Using SIESTA 5.4.2 with PBEsol, I obtained the minimum direct gap, formation energy and effective hole mass of 11 crystals that contain lithium, listed in the table below.

| crystal | structure | minimum direct gap (eV) | formation energy (eV/atom) | hole mass (mₑ) |
|---|---|---|---|---|
| BaLi2Ta2O7 | I4/mmm | 2.5 | -2.97 | 1.4 |
| RbLiTa2O6 | R32 | 2.2 | -2.83 | 1.9 |
| LiHF2 | R-3m | 8.2 | -2.44 | 4.1 |
| Na4LiBr5 | I4/mmm | 4.2 | -1.79 | 1.2 |
| Li6ZnS4 | P6_3mc | 2.9 | -1.26 | 0.7 |
| LiPbBr3 | cubic perovskite | 1.4 | -1.02 | 0.1 |
| Li12CrMoN8 | P-4m2 | 1.9 | -0.93 | 1.3 |
| Li16Sb2N8O | R-3 | 2.4 | -0.73 | 0.8 |
| LiH2N | I-4 | 3.4 | -0.66 | 3.9 |
| RbLi2Sb | Heusler | 1.5 | -0.50 | 0.2 |
| LiTeH | Pmc2_1 | 1.9 | -0.43 | 0.6 |

There is a general tendency for the effective hole mass to be larger when the minimum direct gap is larger. The tendency does not hold for Na4LiBr5 and RbLiTa2O6. The minimum direct gap of Na4LiBr5 is larger (4.2 eV, against 2.2 eV for RbLiTa2O6). Its effective hole mass is smaller (1.2 mₑ, against 1.9 mₑ). I find a mean effective hole mass of 2.9 mₑ for the 3 crystals that contain hydrogen, and 0.9 mₑ for the rest.